Calculated minimum direct gaps for crystals that contain cadmium

The table below lists the minimum direct gaps of 11 crystals that contain cadmium, which I calculated with PBE0@PBE in GPAW 26.7.0. Before these calculations I had relaxed all crystal structures with PBE+D3(BJ). The mean atomic mass column comes straight from the formula, not from the calculations.

| crystal | mean atomic mass (u) | minimum direct gap (eV) |
|---|---|---|
| MgCdS10 (C2/m) | 38.1 | 2.4 |
| MgCdCl4 (P2/c) | 46.4 | 6.1 |
| CdCl2 (fluorite) | 61.1 | 4.5 |
| CdSnO2 (P2_1/m) | 65.8 | 2.2 |
| CdSnS2 (R3m) | 73.8 | 1.0 |
| CdBiClO2 (P2_1/m) | 77.8 | 4.9 |
| CdGeBr6 (R3) | 83.1 | 3.1 |
| CdSnBr6 (R3) | 88.8 | 3.7 |
| CdHg3Br8 (P-42m) | 112.8 | 3.3 |
| CdPbI4 (P3m1) | 137.9 | 3.6 |
| CdPbTe2 (R3m) | 143.7 | 1.4 |

The mean atomic mass and the minimum direct gap do not appear to be related in any clear way here. Taking only the 3 crystals that contain chlorine, I get a mean minimum direct gap of 5.2 eV, against 2.6 eV for all other entries.